## Volume per atom, band gap and density of crystals that contain lead

In this example we look at 10 crystals that contain lead. For each of them the table gives the volume per atom, band gap and density, all calculated with PBE using the unnamed plane-wave code.

```
crystal,structure,volume per atom (Å³),band gap (eV),density (g/cm³)
Sn2Pb,P6/mmm,29.91,0.0,8.2
Pb3Cl2,P-62m,54.96,0.0,4.2
Pb2P,antifluorite,30.14,0.0,8.2
Pb3Se,P6/mmm,43.52,0.0,6.7
K4PbS3,P4/mmm,35.88,0.0,2.7
Pb4Te3Se,I4/mmm,34.20,0.4,7.8
Pb3Te2Se,P-3m1,33.53,0.7,7.9
SnPb5O6,P4mm,22.28,1.5,7.8
PbZrO3,R3c,14.83,3.1,7.8
PbF2,I4_1/amd,24.25,4.1,5.6
```

As a rule of thumb for this table, a larger volume per atom mostly comes with a smaller band gap, even if not every pair of crystals follows it. Not every pair follows the trend, however. Pb4Te3Se has a larger volume per atom than Sn2Pb, with 34.20 Å³ compared with 29.91 Å³, but its band gap of 0.4 eV is larger than the 0.0 eV of Sn2Pb.